Here we look at 14 films that contain lead. Their ionisation energy, minimum direct gap and mean nearest-neighbour distance, given in the table, come from calculations with PBE carried out in VASP.

| crystal | crystal structure | film | ionisation energy (eV) | minimum direct gap (eV) | mean nearest-neighbour distance (Å) |
|---|---|---|---|---|---|
| Cs2PbCl6(111) | Fm-3m | 18.8 Å | 6.95 | 1.49 | 2.840 |
| MgBe2Pb2S5(100) | C2/m | 6.4 Å | 5.36 | 1.48 | 2.300 |
| MgPbSeS(11-20) | R3m | 4.0 Å | 5.32 | 2.67 | 2.543 |
| TiSnPb2O6(010) | Amm2 | 12.0 Å | 5.30 | 2.19 | 2.034 |
| CdPbTeSe(11-20) | R3m | 4.4 Å | 5.23 | 2.18 | 2.706 |
| CdPbTe2(11-20) | R-3m | 4.5 Å | 4.94 | 1.44 | 2.870 |
| Pb5SeS4(100) | C2/m | 12.3 Å | 4.78 | 1.00 | 2.798 |
| PbTe(110) | rock salt | 13.9 Å | 4.78 | 0.93 | 3.100 |
| PbSnS2(11-20) | R-3m | 4.2 Å | 4.75 | 1.61 | 2.662 |
| MgPb2Te2Se(110) | I4mm | 9.4 Å | 4.51 | 0.98 | 2.917 |
| SnPbSe2(100) | P4/nmm | 6.5 Å | 4.50 | 0.99 | 2.738 |
| PbS(001) | rock salt | 18.0 Å | 4.49 | 1.15 | 2.788 |
| Pb2TeS(110) | P4/mmm | 9.5 Å | 4.39 | 0.32 | 3.002 |
| SnPbTe2(110) | P4/mmm | 13.0 Å | 4.29 | 0.74 | 3.076 |

Of all the crystals in the table, MgPbSeS(11-20) has the largest minimum direct gap, 2.67 eV, and Pb2TeS(110) the smallest, 0.32 eV. The minimum direct gap and the mean nearest-neighbour distance tend to move in opposite directions: where the minimum direct gap is larger, the mean nearest-neighbour distance is usually smaller. One exception is Cs2PbCl6(111) compared with SnPbSe2(100). Its minimum direct gap of 1.49 eV exceeds the 0.99 eV of SnPbSe2(100), while its mean nearest-neighbour distance of 2.840 Å is larger than the 2.738 Å of SnPbSe2(100). We find another departure from the pattern in CdPbTeSe(11-20) and MgBe2Pb2S5(100). With 2.18 eV, the minimum direct gap of CdPbTeSe(11-20) is larger than the 1.48 eV of MgBe2Pb2S5(100), and yet the mean nearest-neighbour distance of CdPbTeSe(11-20), 2.706 Å, is larger than that of MgBe2Pb2S5(100), 2.300 Å. Compare TiSnPb2O6(010) and CdPbTeSe(11-20). Their minimum direct gap is almost equal (2.19 eV and 2.18 eV), while the mean nearest-neighbour distance is 2.034 Å for the first and 2.706 Å for the second.